A table of density, mean nearest-neighbour distance and formation energy for crystals that contain sodium

Take 20 crystals that contain sodium. Their density, mean nearest-neighbour distance and formation energy were worked out with PET-OMat-S in UPET, and that is what the table shows. The mean atomic mass is just the formula worked out, not something the calculations produce.

```
crystal      structure  density (g/cm³)  mean nearest-neighbour distance (Å)  formation energy (eV/atom)  mean atomic mass (u)
NaHg              Cmcm            6.990                                 3.17                       −0.26                111.79
NaLiBi2Te4       I-4m2            6.248                                 3.14                       −0.48                119.79
NaFe2Sb2        I4/mmm            5.919                                 2.73                       −0.01                 75.64
NaLi2Bi        Heusler            4.735                                 3.04                       −0.48                 61.46
Na2TaNbP4         C2/m            4.733                                 2.63                       −0.50                 55.47
NaCrSe2           R-3m            4.576                                 2.68                       −0.81                 58.23
NaInB2C2         P-3m1            4.555                                 2.01                        0.18                 30.58
NaSb            P2_1/c            3.926                                 3.08                       −0.32                 72.38
NaLiTaNbSe6         Cm            3.612                                 2.48                       −0.70                 77.76
NaLiSe2           P3m1            3.387                                 2.68                       −0.84                 46.97
Na3Ag2Cl5         C2/m            3.384                                 2.82                       −1.40                 46.20
Na5InSe2S2        P2_1            2.919                                 2.69                       −1.02                 45.18
Na6B2Se5S           P1            2.894                                 2.36                       −0.83                 41.89
NaLiZnS2         I-4m2            2.765                                 2.57                       −1.03                 31.89
Na3SI              R3m            2.506                                 2.87                       −1.16                 45.59
Na3YCl6         P2_1/c            2.353                                 2.69                       −2.18                 37.06
Na6ZnS4         P6_3mc            2.276                                 2.61                       −1.06                 30.14
NaS           P6_3/mmc            2.022                                 2.54                       −0.85                 27.52
Na2LiS3           Amm2            1.960                                 2.47                       −0.83                 24.85
NaLi5S6           Amm2            1.933                                 2.38                       −0.89                 20.84
```

There is a tendency here: where the mean nearest-neighbour distance is larger, the mean atomic mass is usually higher too. An exception is Na3SI: its mean nearest-neighbour distance is larger than that of NaLiTaNbSe6 (2.87 Å against 2.48 Å), yet its mean atomic mass is lower (45.59 u against 77.76 u). Of all the crystals here, the mean nearest-neighbour distance is largest for NaHg (3.17 Å) and smallest for NaInB2C2 (2.01 Å). NaLiTaNbSe6 and Na2LiS3 have nearly the same mean nearest-neighbour distance, 2.48 Å and 2.47 Å, yet their mean atomic masses are clearly apart, at 77.76 u and 24.85 u.